# Computed band gap and volume per atom for crystals of space group P4/nmm that contain oxygen

We calculated the band gap and volume per atom of 7 crystals of space group P4/nmm that contain oxygen with PBEsol, using CP2K 2026.2, and collect the results here. The mean atomic mass is included for reference and follows from the formula, not from any calculation.

```
crystal  band gap (eV)  volume per atom (Å³)  mean atomic mass (u)
NbPO5             3.14                 12.15                 29.12
CeSnO4            0.57                 12.53                 53.80
LaFeNO            0.00                 13.20                 56.19
LaOF              4.59                 15.85                 57.97
LaFePO            0.00                 15.99                 60.43
RbLiO             0.83                 16.76                 36.14
LaCuSeO           1.53                 17.80                 74.36
```

Sorting the crystals by mean atomic mass does not put them in any recognizable order of band gap.